Crystals that contain gallium compared by band gap and mean nearest-neighbour distance

Below are band gap and mean nearest-neighbour distance for 10 crystals that contain gallium. All values come from r2SCAN+D3(BJ) calculations run in VASP.

```json
[
  {"crystal": "GaInAs2", "structure": "R3m", "band gap (eV)": 0.17, "mean nearest-neighbour distance (Å)": 2.4919},
  {"crystal": "Ga2CuSiO6", "structure": "P-6m2", "band gap (eV)": 0.00, "mean nearest-neighbour distance (Å)": 1.7985},
  {"crystal": "GaBPN", "structure": "R3m", "band gap (eV)": 1.06, "mean nearest-neighbour distance (Å)": 1.7684},
  {"crystal": "Ga6Te4SeS", "structure": "Cm", "band gap (eV)": 1.25, "mean nearest-neighbour distance (Å)": 2.4836},
  {"crystal": "GaAlP2", "structure": "Cm", "band gap (eV)": 1.98, "mean nearest-neighbour distance (Å)": 2.3516},
  {"crystal": "Al4Ga2Sb3P3", "structure": "Pm", "band gap (eV)": 0.67, "mean nearest-neighbour distance (Å)": 2.4499},
  {"crystal": "GaB3PN3", "structure": "P3m1", "band gap (eV)": 0.68, "mean nearest-neighbour distance (Å)": 1.6840},
  {"crystal": "Ga2AsP", "structure": "P-4m2", "band gap (eV)": 1.53, "mean nearest-neighbour distance (Å)": 2.3835},
  {"crystal": "Ga3PN2", "structure": "Amm2", "band gap (eV)": 0.00, "mean nearest-neighbour distance (Å)": 2.0071},
  {"crystal": "GaHgSeS", "structure": "P-6m2", "band gap (eV)": 0.21, "mean nearest-neighbour distance (Å)": 2.4523}
]
```

For Ga2CuSiO6 the mean nearest-neighbour distance is 1.7985 Å, for GaBPN it is 1.7684 Å, almost the same. The band gap, by contrast, is 0.00 eV for Ga2CuSiO6 and 1.06 eV for GaBPN. The table shows no clear relation between mean nearest-neighbour distance and band gap.